# Overview of lattice parameter c, density and mean nearest-neighbour distance in crystals of space group Pmc2_1 that contain selenium

The table lists the lattice parameter c, density and mean nearest-neighbour distance of 8 crystals of space group Pmc2_1 that contain selenium, calculated with PET-MAD-S 1.6 in UPET 0.3.1. Mean atomic masses are taken from the chemical formulas, not from the calculations.

```
crystal   c (Å)  density (g/cm³)  mean nearest-neighbour distance (Å)  mean atomic mass (u)
Mg2SeS     6.64             2.71                                 2.49                  39.9
Zn2SeS     6.41             4.75                                 2.37                  60.4
MgZnSe2    6.71             4.19                                 2.49                  61.9
ZnCdSe2    6.83             5.44                                 2.51                  83.9
Cd2SeS     6.89             5.16                                 2.57                  84.0
Hg2SeS     7.04             7.61                                 2.60                 128.1
Bi2SeSI2   8.81             6.40                                 2.84                 130.5
Hg2TeSe    7.43             7.74                                 2.73                 151.9
```

- The lattice parameter c ranges from 6.41 Å for Zn2SeS to 8.81 Å for Bi2SeSI2.
- There is a positive tendency: where the lattice parameter c is larger, the mean nearest-neighbour distance is usually larger.
- For Zn2SeS 6.41 Å, Cd2SeS 6.89 Å, Hg2SeS 7.04 Å, where only one element changes down a group, each step gives a larger value of lattice parameter c.